We report the volume per atom and Debye temperature of 16 crystals of three elements. All values were obtained from PET-OMAD-S calculations performed with UPET.

| crystal | structure | volume per atom (Å³) | elastic Debye temperature (K) |
|---|---|---|---|
| V2MoB6 | R-3m | 8.00 | 915 |
| VMoC2 | R-3m | 9.46 | 705 |
| Zr2NbB6 | R-3m | 9.70 | 852 |
| MgTa2O6 | C2/m | 12.34 | 362 |
| WMoSi4 | Pmmn | 13.33 | 621 |
| ScInNi2 | Heusler | 14.78 | 347 |
| TiVGa5 | Pmc2_1 | 15.43 | 411 |
| NaNbS2 | P6_3/mmc | 17.50 | 423 |
| BaSrF4 | P4/mmm | 17.65 | 305 |
| GaSbP6 | R3m | 18.84 | 350 |
| Zn4TeS3 | P-43m | 21.26 | 298 |
| Si2Ge3Pb | Pmn2_1 | 24.21 | 273 |
| Cd5Te4Se | I4/mmm | 26.13 | 197 |
| In3AsP2 | Cmc2_1 | 26.31 | 263 |
| Hg4TeS3 | P-43m | 27.53 | 150 |
| GaInSb2 | Ima2 | 31.55 | 211 |

The data indicate an inverse tendency: where the volume per atom is larger, the Debye temperature is mostly lower. This tendency is not without exceptions. Although NaNbS2 has the larger volume per atom (17.50 Å³ against 12.34 Å³ for MgTa2O6), its Debye temperature of 423 K is higher than that of MgTa2O6, 362 K. The mean Debye temperature is 747 K for the 3 crystals that contain molybdenum and 342 K for all others. The highest Debye temperature in the table, 915 K, belongs to V2MoB6, and the lowest, 150 K, to Hg4TeS3.